Computed effective electron mass and minimum direct gap of selected crystals that contain oxygen

This table gives calculated values of the effective electron mass and minimum direct gap for 10 crystals that contain oxygen. All calculations were carried out with PBE in ABINIT 10.8.3. The geometries come from an earlier relaxation with PBEsol.

| crystal | structure | electron mass (mₑ) | minimum direct gap (eV) |
|---|---|---|---|
| BaSnO3 | cubic perovskite | 0.16 | 1.26 |
| HfSiSn2O8 | Cmmm | 0.30 | 2.22 |
| SiO2 | P3_221 | 0.50 | 6.13 |
| SiO2 | C2/c | 0.55 | 5.66 |
| Y3AlO6 | R3 | 0.57 | 4.78 |
| NbPb2SbO6 | Amm2 | 0.61 | 0.66 |
| BaZr2PbO6 | Amm2 | 0.67 | 3.81 |
| ScTaO4 | P-4m2 | 0.68 | 3.06 |
| TiO2 | Fd-3m | 0.94 | 3.35 |
| SrWO4 | I4_1/a | 3.08 | 4.42 |

The minimum direct gap and the effective electron mass do not appear to be related in any clear way for these crystals. The 3 crystals that contain silicon have a mean minimum direct gap of 4.67 eV, compared with 3.05 eV for the others. The largest minimum direct gap here is that of SiO2 (P3_221), 6.13 eV, and the smallest is found for NbPb2SbO6, 0.66 eV.